### Calculated formation energy, density and mean nearest-neighbour distance across crystals of space group Cmmm that contain oxygen

We calculated the formation energy, density and mean nearest-neighbour distance of 8 crystals of space group Cmmm that contain oxygen. The method was MACE-MPA-0, and the program was MACE 0.3.16. The results fill the table below.

| crystal | formation energy (eV/atom) | density (g/cm³) | mean nearest-neighbour distance (Å) |
|---|---|---|---|
| MgPt3O6 | -1.113 | 10.1 | 2.03 |
| RhIrO4 | -0.953 | 9.0 | 1.98 |
| Zr2HfPb3O9 | -2.595 | 8.4 | 2.21 |
| NbTlO4 | -1.872 | 7.2 | 2.05 |
| Hf3O8 | -2.648 | 7.1 | 2.08 |
| GePbS2O2 | -0.564 | 5.9 | 2.15 |
| Sr4TiRuO8 | -2.712 | 5.3 | 2.13 |
| TiNbO4 | -2.887 | 4.9 | 2.01 |

The mean nearest-neighbour distance and the density vary here without a clear connection. The mean nearest-neighbour distance ranges from 1.98 Å for RhIrO4 up to 2.21 Å for Zr2HfPb3O9.